Calculated mean nearest-neighbour distance, formation energy and density for crystals that contain sulfur

Calculations with rVV10 in the unnamed plane-wave code gave the mean nearest-neighbour distance, formation energy and density of the 15 crystals that contain sulfur listed here.

```
crystal            mean nearest-neighbour distance (Å)  formation energy (eV/atom)  density (g/cm³)
Bi4SeS (P-3m1)                                   3.039                       −0.19             8.33
Sb4SeS (P-3m1)                                   2.898                       −0.12             5.70
Sn4TeS7 (P3m1)                                   2.659                       −0.42             4.58
Zr2Sn2SeS7 (P3m1)                                2.620                       −1.07             4.21
Hf2Sn2SeS7 (P3m1)                                2.609                       −1.06             5.26
As4SeS (P-3m1)                                   2.609                       −0.04             5.01
HfVSe2S2 (P-3m1)                                 2.558                       −1.04             5.77
Ti2Sn2SeS7 (P3m1)                                2.549                       −0.90             3.98
TaS2 (R3m)                                       2.499                       −1.15             6.78
Zr3SiS8 (P-3m1)                                  2.470                       −1.34             3.51
Re2Mo2SeS7 (P3m1)                                2.441                       −0.61             6.38
WS2 (R3m)                                        2.440                       −0.90             7.39
CS2 (R-3c)                                       1.564                        0.14             1.67
PH5C4SO4 (P-1)                                   1.267                       −0.45             1.68
H8C9S (P2_1/c)                                   1.199                       −0.11             1.40
```

The density and the formation energy showed no evident connection among these crystals. With a density of 5.70 g/cm³, Sb4SeS was close to HfVSe2S2 (5.77 g/cm³), but its formation energy of −0.12 eV/atom differed clearly from the −1.04 eV/atom of HfVSe2S2. Whether every one of these crystals can be made was not shown by these calculations. Some of them exist only on paper.